Calculated values of maximum gap near the Fermi level, change in volume per atom and distance to the site's neighbours for 14 point defects in crystals that contain gallium follow. Method: PBEsol, program: VASP 6.6.1.

```
crystal      crystal structure                      defect  max. gap near the Fermi level (eV)  change in volume (%)  mean distance to neighbours (Å)
Al3GaIn2Sb6                 Cm                    8.33% Te                               0.276                  1.50                           2.8529
AlGaO3                    C2/m                    16.7% Cl                               0.241                 65.66                           2.7747
Ga2AsP                   P-4m2                      25% Se                               0.520                  1.43                           2.5407
AlGa2InS6                   R3  Zn-doped, cell of 30 atoms                               1.114                  0.08                           2.5375
Ga2InP3                   P3m1  Mg-doped, cell of 24 atoms                               0.957                  1.26                           2.4785
Al3Ga3Sb2P4               Pmm2  As-doped, cell of 24 atoms                               0.679                 -1.87                           2.4679
Al4GaP5                    R3m  As-doped, cell of 30 atoms                               1.357                  0.76                           2.4317
AlGa3Sb2As2              P-4m2  Be-doped, cell of 32 atoms                               0.379                 -2.08                           2.4193
Al3GaB2N6                 P31m                      25% Hg                               2.166                  9.03                           2.2091
Y2ScGaN4                  R-3m  Al-doped, cell of 32 atoms                               0.693                 -0.67                           2.1980
GaN                zinc blende  Au-doped, cell of 32 atoms                               0.755                  1.88                           2.1629
GaAlN2                  Pmc2_1  Sn-doped, cell of 32 atoms                               2.428                  2.92                           2.1357
Al6GaN7                    R3m                    16.7% Si                               1.704                 -1.26                           1.8379
Al2GaN3                 P6_3mc                    12.5% Si                               2.887                 -0.05                           1.7766
```

Al2GaN3 with 12.5% Si has the largest maximum gap near the Fermi level in the table, 2.887 eV, and AlGaO3 with 16.7% Cl the smallest, 0.241 eV. The distance to the site's neighbours and the maximum gap near the Fermi level tend to move in opposite directions across the table. Zn-doped AlGa2InS6 and Be-doped AlGa3Sb2As2 go against this: Zn-doped AlGa2InS6 has the larger distance to the site's neighbours (2.5375 Å against 2.4193 Å), yet its maximum gap near the Fermi level is larger, 1.114 eV against 0.379 eV. Averaged over the 6 crystals that contain nitrogen, the maximum gap near the Fermi level is 1.772 eV. The remaining entries average 0.690 eV. A pair close in distance to the site's neighbours is Al3GaB2N6 with 25% Hg and Al-doped Y2ScGaN4 (2.2091 Å, 2.1980 Å). Their maximum gaps near the Fermi level are 2.166 eV and 0.693 eV.